Below, the lattice parameter c and formation energy are listed for 6 crystals of space group R-3m that contain ruthenium. These values were obtained from calculations with PW91 in SIESTA 5.4.2.

```
crystal  c (Å)  formation energy (eV/atom)
NbRu     13.38                      0.0422
IrRu     13.31                     -0.0090
TaRu     12.76                     -0.0212
TiRu     12.01                     -0.3514
RuSi     11.42                     -0.3565
ZrRuN2   13.50                     -1.0089
```

When the crystals are compared by lattice parameter c and by formation energy, no clear connection between the two is found. The largest lattice parameter c in the table is found for ZrRuN2 (13.50 Å), and the smallest for RuSi (11.42 Å).